The calculations used PET-OMat-S as implemented in UPET. They were carried out for 15 crystals of space group R-3m that contain bromine. The table gives the resulting minimum optical phonon frequency and density.

```
crystal       min. optical phonon at Γ (cm⁻¹)  density (g/cm³)
AgAuBr2                                -60.38             7.83
Ba2PBr                                  56.75             4.17
Fe2AsBr                                -70.68             6.11
Fe2SbBr                                -86.23             6.40
Li5BrCl4                                50.71             2.39
Mg2SbBr                                -55.89             3.83
CuAuBr2                                -54.33             8.01
Ca10As5Br4Cl                            19.31             3.28
Cu2SbBr                                -50.01             6.87
Sr10As5Br4Cl                            14.49             3.97
NaAuBr2                                -39.30             6.03
Li4BrCl3                                59.29             2.47
Ca2PBr                                  65.44             2.88
NaHgBr2                                 32.18             5.30
Cs4PBr                                  31.31             3.27
```

CuAuBr2 has the highest density of the table, 8.01 g/cm³. Li5BrCl4 has the lowest, 2.39 g/cm³. Where the density is higher, the minimum optical phonon frequency is mostly lower. Compare Ba2PBr with Ca10As5Br4Cl. Ba2PBr has the higher density of the two, 4.17 g/cm³ against 3.28 g/cm³. Its minimum optical phonon frequency is still higher, 56.75 cm⁻¹ against 19.31 cm⁻¹. This pair is an exception. Taken together, the 3 crystals that contain gold average 7.29 g/cm³ in density. The remaining crystals average 4.25 g/cm³. In the table, a minus sign marks a frequency as imaginary. Any imaginary frequency means the structure is not stable as given.